For 7 crystals of space group Pnma that contain silicon, the table shows the formation energy, lattice parameter c, mean nearest-neighbour distance and density. These were obtained from LDA calculations in GPAW 26.7.0.

```
crystal  formation energy (eV/atom)   c (Å)  mean nearest-neighbour distance (Å)  density (g/cm³)
TaPtSi                      -0.7512  7.3274                                 2.45           15.261
TiSi                        -0.8531  4.9286                                 2.45            4.445
HfSi                        -0.9013  5.1705                                 2.55           10.482
ScCoSi                      -0.9551  6.6338                                 2.40            5.299
HfPdSi                      -1.0284  7.4714                                 2.53           11.232
ZrSi                        -1.0304  5.2418                                 2.57            5.855
MgSiO3                      -3.0241  4.7529                                 1.83            4.153
```

In most cases, a larger lattice parameter c goes with a higher density. ScCoSi and HfSi go against this tendency. The lattice parameter c of ScCoSi is larger, 6.6338 Å against 5.1705 Å. Yet its density is lower, 5.299 g/cm³ against 10.482 g/cm³. Consider TiSi 4.9286 Å, ZrSi 5.2418 Å, HfSi 5.1705 Å. Only one element changes, going down its group. The lattice parameter c shows no steady trend.